Calculated mean nearest-neighbour distance and elastic constant C11 of crystals that contain arsenic

We compute the mean nearest-neighbour distance and elastic constant C11 of 9 crystals that contain arsenic with PET-OMat-S+D3(BJ), using UPET 0.3.1, and collect the results in the table below.

| crystal | structure | mean nearest-neighbour distance (Å) | C11 (GPa) |
|---|---|---|---|
| BiAsTe2Se | R3m | 2.9189 | 73 |
| InAs | Pa-3 | 2.6385 | 88 |
| Ga2CdGeAs4 | I-42m | 2.4763 | 89 |
| Ga2CdSiAs4 | I-42m | 2.4234 | 97 |
| In2AsP | R3m | 2.5769 | 102 |
| Al2GaSb2As | P3m1 | 2.5569 | 105 |
| Al2SbAs | P3m1 | 2.5171 | 106 |
| AlAs | Pa-3 | 2.4297 | 121 |
| Al4AsP3 | P-4m2 | 2.3763 | 153 |

A larger mean nearest-neighbour distance mostly goes with a lower elastic constant C11 in this set. Compared with Ga2CdSiAs4, Al2SbAs has a larger mean nearest-neighbour distance (2.5171 Å against 2.4234 Å), yet a higher elastic constant C11 (106 GPa against 97 GPa), contrary to the trend. The trend also fails for In2AsP relative to Ga2CdGeAs4. For In2AsP we obtain a mean nearest-neighbour distance of 2.5769 Å and an elastic constant C11 of 102 GPa, and for Ga2CdGeAs4 the values are 2.4763 Å and 89 GPa. Thus In2AsP has the larger mean nearest-neighbour distance but the higher elastic constant C11. Of all entries, BiAsTe2Se shows the largest mean nearest-neighbour distance, at 2.9189 Å, while Al4AsP3 shows the smallest mean nearest-neighbour distance, at 2.3763 Å.